## Point defects in crystals that contain oxygen: maximum gap near the Fermi level and maximum atomic spin moment

The table below has 16 point defects in crystals that contain oxygen in it. The columns are maximum gap near the Fermi level and maximum atomic spin moment. None of it is measured. It all comes from WC runs in GPAW. Structures first, then these numbers. The structures were relaxed with r2SCAN.

<table>
<tr><th>crystal</th><th>crystal structure</th><th>defect</th><th>max. gap near the Fermi level (eV)</th><th>max. spin moment of an atom (μB)</th></tr>
<tr><td>YAsO4</td><td>I4_1/a</td><td>Hf-doped, cell of 24 atoms</td><td>1.834</td><td>0.23</td></tr>
<tr><td>LaY2AlO6</td><td>R3</td><td>16.7% N</td><td>2.647</td><td>0.26</td></tr>
<tr><td>ScTaO4</td><td>P2_1</td><td>12.5% N</td><td>1.858</td><td>0.25</td></tr>
<tr><td>Mg2ZnCdS2O2</td><td>Pm</td><td>25% N</td><td>0.481</td><td>0.24</td></tr>
<tr><td>SnO2</td><td>rutile</td><td>25% Na</td><td>1.104</td><td>0.45</td></tr>
<tr><td>TiSiO4</td><td>F-43m</td><td>Nb-doped, cell of 24 atoms</td><td>3.917</td><td>0.49</td></tr>
<tr><td>AlBO3</td><td>R-3c</td><td>Zn-doped, cell of 40 atoms</td><td>5.330</td><td>0.12</td></tr>
<tr><td>YNbO4</td><td>C2/c</td><td>12.5% N</td><td>2.249</td><td>0.25</td></tr>
<tr><td>Ta2O5</td><td>Pmmn</td><td>25% Al</td><td>1.002</td><td>0.62</td></tr>
<tr><td>WSnO4</td><td>P2_13</td><td>In-doped, cell of 24 atoms</td><td>1.659</td><td>0.28</td></tr>
<tr><td>WO3</td><td>P6/mmm</td><td>16.7% Pt</td><td>0.447</td><td>0.54</td></tr>
<tr><td>MgTiO3</td><td>–</td><td>Ti-on-Mg antisite, sheet, cell of 30 atoms</td><td>2.617</td><td>0.70</td></tr>
<tr><td>Rb3NbO8</td><td>I-42m</td><td>P-doped, cell of 24 atoms</td><td>0.937</td><td>0.26</td></tr>
<tr><td>NaIO2F2</td><td>Cmcm</td><td>Hg-doped, cell of 24 atoms</td><td>2.275</td><td>0.37</td></tr>
<tr><td>Li2SiO3</td><td>Cmc2_1</td><td>B-doped, cell of 36 atoms</td><td>4.774</td><td>0.27</td></tr>
<tr><td>HfO2</td><td>Pca2_1</td><td>Mg-doped, cell of 24 atoms</td><td>4.012</td><td>0.34</td></tr>
</table>

For the maximum gap near the Fermi level, the two ends are Zn-doped AlBO3 at 5.330 eV and WO3 with 16.7% Pt at 0.447 eV. Compare the maximum gap near the Fermi level with the maximum atomic spin moment. There's no clear pattern in this table. LaY2AlO6 with 16.7% N and the Ti-on-Mg antisite in MgTiO3 have nearly equal maximum gaps near the Fermi level, 2.647 eV and 2.617 eV. Their maximum atomic spin moments differ clearly, 0.26 μB and 0.70 μB.